Calculations with rigid-ion Morse in LAMMPS 22 Jul 2025 were performed for 15 crystals that contain magnesium, and the resulting elastic constant C33, shear modulus and elastic constant C13 are collected in the table below.

```
crystal              C33 (GPa)  shear modulus (GPa)  C13 (GPa)
Mg2TiSnO6 (R3)             241                 73.8      82.00
Mg4ZnO5 (I4/mmm)           301                103.0     108.49
MgZnO2 (P3m1)              147                 34.3     110.31
Sr3MgO4 (P4/mmm)           191                 45.7      35.87
MgCo4O5 (R3m)              200                 32.3      78.84
Ca3MgO4 (P4/mmm)           277                 70.2      53.87
Mg2Zn3O5 (R3m)             224                 34.5      95.48
Mg3ZnO4 (R-3m)             320                103.6     100.45
Mg3Zn4O7 (R3m)             223                 34.3      94.78
MgZn3Si2Sn2O12 (R3)        248                 67.9      66.45
SrMgO2 (R-3m)              211                 45.0      72.31
Mg4Zn3NiO8 (P3m1)          142                 33.2     111.46
Mg3ZnSn2O8 (R-3m)          276                 49.2      87.99
Mg2Zn3O5 (I-4m2)           156                 34.6     129.75
MgSnO3 (R-3)               226                 68.9      84.26
```

The highest shear modulus in the table is found for Mg3ZnO4 (103.6 GPa), the lowest for MgCo4O5 (32.3 GPa). For most entries, a higher shear modulus is accompanied by a higher elastic constant C33. Sr3MgO4 and Mg2Zn3O5 (R3m) run against this tendency. Although Sr3MgO4 has the higher shear modulus (45.7 GPa, compared with 34.5 GPa for Mg2Zn3O5 (R3m)), its elastic constant C33 of 191 GPa is lower than the 224 GPa of Mg2Zn3O5 (R3m). A similar shear modulus does not imply a similar elastic constant C33: MgZnO2 and Mg2Zn3O5 (R3m), at 34.3 GPa and 34.5 GPa, have an elastic constant C33 of 147 GPa and 224 GPa respectively.